We report the c-axis Drude plasma energy and c-axis product of resistivity and mean free path of 18 crystals that contain copper. The values were obtained from r2SCAN calculations in the unnamed code. All structures were first relaxed with PBEsol, a method other than the one used here. The calculations do not provide the mean atomic mass. It is obtained from the formula of each crystal.

```
crystal   structure  c-axis Drude plasma energy (eV)  c-axis product of resistivity and mean free path (×10⁻¹⁶ Ω m²)  mean atomic mass (u)
CuAu         P4/mmm                              8.6                                                             8.8                   130
CuIr          P-3m1                              6.3                                                             7.9                   128
In2CuRh      P4/mmm                              6.5                                                             9.0                    99
NbCu       I4_1/amd                              6.3                                                             5.1                    78
AlCuAg2        P3m1                              7.1                                                            12.7                    77
CoCu2Mo        P4mm                              3.6                                                            20.9                    70
CdCuP      P6_3/mmc                              4.2                                                            20.8                    69
Ti2InCu      I4/mmm                              4.2                                                            12.4                    69
YCu5         P6/mmm                              7.8                                                             6.2                    68
Ti2CuRh        P4mm                              3.5                                                            13.4                    66
Ti2CuRu        P4mm                              4.4                                                             9.4                    65
AlCuRu         I4mm                              4.3                                                            12.7                    64
TiAlCuRh       P4mm                              4.4                                                            13.1                    60
TiCoCu2        P4mm                              1.9                                                            52.1                    58
CuS       NiAs type                              7.3                                                             5.2                    48
Ti2AlCu      I4/mmm                              4.4                                                            10.1                    47
Al4CuRh        I422                              5.3                                                            14.2                    46
Al4CuRu        I422                              4.4                                                            16.5                    45
```

Crystals with a higher c-axis Drude plasma energy tend to have a smaller c-axis product of resistivity and mean free path. The tendency does not hold for Al4CuRh and Ti2InCu. Although Al4CuRh has a higher c-axis Drude plasma energy, 5.3 eV compared with 4.2 eV, its c-axis product of resistivity and mean free path of 14.2 ×10⁻¹⁶ Ω m² is larger than the 12.4 ×10⁻¹⁶ Ω m² of Ti2InCu. The c-axis Drude plasma energy is highest for CuAu and lowest for TiCoCu2. The 6 crystals that contain titanium have a mean c-axis Drude plasma energy of 3.8 eV, compared with 6.0 eV for the others.